Below are the formation energy and effective hole mass of 12 crystals that contain gallium, each calculated with PBEsol using Quantum ESPRESSO.

```json
[
  {"crystal": "Sc2GaN3", "structure": "Immm", "formation energy (eV/atom)": -1.424, "hole mass (mₑ)": 0.44},
  {"crystal": "MgScGaO4", "structure": "R3m", "formation energy (eV/atom)": -2.761, "hole mass (mₑ)": 1.45},
  {"crystal": "ScAlGa2In4O12", "structure": "P1", "formation energy (eV/atom)": -2.041, "hole mass (mₑ)": 2.43},
  {"crystal": "AlGa3Sb2As2", "structure": "P-4m2", "formation energy (eV/atom)": -0.188, "hole mass (mₑ)": 0.06},
  {"crystal": "Al3Ga2AsP4", "structure": "Imm2", "formation energy (eV/atom)": -0.476, "hole mass (mₑ)": 0.27},
  {"crystal": "ScAl2Ga3P6", "structure": "P3m1", "formation energy (eV/atom)": -0.517, "hole mass (mₑ)": 0.39},
  {"crystal": "AlGaIn2AsP3", "structure": "Amm2", "formation energy (eV/atom)": -0.303, "hole mass (mₑ)": 0.17},
  {"crystal": "AlGaB2N4", "structure": "R3m", "formation energy (eV/atom)": -0.834, "hole mass (mₑ)": 0.63},
  {"crystal": "Al2GaSbP2", "structure": "Imm2", "formation energy (eV/atom)": -0.337, "hole mass (mₑ)": 0.23},
  {"crystal": "AlGa3AsP3", "structure": "R3m", "formation energy (eV/atom)": -0.415, "hole mass (mₑ)": 0.23},
  {"crystal": "La2AlGaO6", "structure": "P4/mcc", "formation energy (eV/atom)": -3.090, "hole mass (mₑ)": 1.13},
  {"crystal": "Al2GaB3N6", "structure": "P31m", "formation energy (eV/atom)": -0.900, "hole mass (mₑ)": 0.83}
]
```

Of all entries, ScAlGa2In4O12 shows the largest effective hole mass, 2.43 mₑ. At the other end is AlGa3Sb2As2, with 0.06 mₑ. As a rule, the formation energy is lower where the effective hole mass is larger, with some exceptions. Compare ScAlGa2In4O12 with La2AlGaO6: ScAlGa2In4O12 has the larger effective hole mass (2.43 mₑ versus 1.13 mₑ), but a formation energy (−2.041 eV/atom) that is higher than that of La2AlGaO6 (−3.090 eV/atom). For the 3 entries that contain oxygen, the mean effective hole mass comes to 1.67 mₑ. For the others it is 0.36 mₑ.